**Mean nearest-neighbour distance and density for a set of crystals that contain tungsten**

Calculations with PBE in the unnamed code supply the mean nearest-neighbour distance and density of 15 crystals that contain tungsten, and these values make up the table below. The column of mean atomic masses is derived from the formulas and not from the calculations.

| crystal | structure | mean nearest-neighbour distance (Å) | density (g/cm³) | mean atomic mass (u) |
|---|---|---|---|---|
| TaWO4 | P-42_1m | 2.008 | 10.144 | 71.5 |
| Ti2V2WMo | C2/m | 2.694 | 8.261 | 79.6 |
| WMo3N4 | Fdd2 | 2.174 | 10.850 | 66.0 |
| Nb2NiWMo4 | P4/nmm | 2.716 | 10.642 | 101.5 |
| WO3 | P-42_1m | 1.797 | 6.723 | 58.0 |
| WMoN | Imma | 2.125 | 13.228 | 97.9 |
| VWMoSi6 | Fmm2 | 2.588 | 6.878 | 55.5 |
| WMoO5 | I4mm | 1.877 | 4.761 | 51.4 |
| NbWO4 | Cmmm | 2.007 | 8.112 | 56.8 |
| ZrWMo2Si4 | Pmm2 | 2.563 | 7.654 | 72.4 |
| HfCo2WO8 | Amm2 | 1.832 | 6.015 | 50.7 |
| MnZnW | Ama2 | 2.404 | 12.670 | 101.4 |
| MnW | Cmmm | 2.584 | 14.259 | 119.4 |
| W3Si4Ge2 | C2/m | 2.625 | 10.473 | 89.9 |
| WBiAs | Pmn2_1 | 2.620 | 11.303 | 155.9 |

The largest mean nearest-neighbour distance in the table belongs to Nb2NiWMo4 (2.716 Å), the smallest to WO3 (1.797 Å). On the whole, crystals with a higher mean atomic mass also have a larger mean nearest-neighbour distance. Consider, as a counterexample, WMoN and VWMoSi6. The mean atomic mass is 97.9 u for WMoN and 55.5 u for VWMoSi6, whereas the mean nearest-neighbour distance is 2.125 Å and 2.588 Å, so the mean nearest-neighbour distance of WMoN is smaller despite its higher mean atomic mass. MnW and Ti2V2WMo provide another counterexample. With 119.4 u against 79.6 u, MnW has the higher mean atomic mass of the two, but its mean nearest-neighbour distance, 2.584 Å, is smaller than the value of 2.694 Å for Ti2V2WMo. The crystals TaWO4 and ZrWMo2Si4 have nearly the same mean atomic mass (71.5 u and 72.4 u) but clearly different mean nearest-neighbour distances (2.008 Å and 2.563 Å).